### Crystals that contain lithium: computed mean nearest-neighbour distance and density of states near the Fermi level

The table below lists the mean nearest-neighbour distance and density of states near the Fermi level of 11 crystals that contain lithium, calculated with PBEsol in VASP 6.6.1.

| crystal | mean nearest-neighbour distance (Å) | DOS within 0.2 eV of the Fermi level (states/eV per atom) |
|---|---|---|
| Ba6NaLiN2 (P-6m2) | 2.991 | 0.8 |
| LiCd7 (P-6m2) | 2.988 | 0.3 |
| Li3MgCd4 (P-4m2) | 2.859 | 0.3 |
| LiLaAg4Ge4 (P4mm) | 2.678 | 0.4 |
| NaLiAu2Ge2 (Imm2) | 2.674 | 0.3 |
| Li2AlGa2As (P3m1) | 2.631 | 0.2 |
| Li2ZnPt (P4/mmm) | 2.496 | 0.4 |
| LiCu5 (P6/mmm) | 2.475 | 0.3 |
| LiCu4Sb2P (P4/mmm) | 2.433 | 0.4 |
| Rb2LiMnF6 (Fm-3m) | 2.154 | 0.5 |
| LiB2C4 (Amm2) | 1.598 | 0.2 |

The values of mean nearest-neighbour distance show no clear dependence on density of states near the Fermi level here. The largest mean nearest-neighbour distance in the table is found for Ba6NaLiN2 (2.991 Å), and the smallest mean nearest-neighbour distance for LiB2C4 (1.598 Å).

Calculations of this type do not establish that the crystals can be made, and a number of them exist only on paper.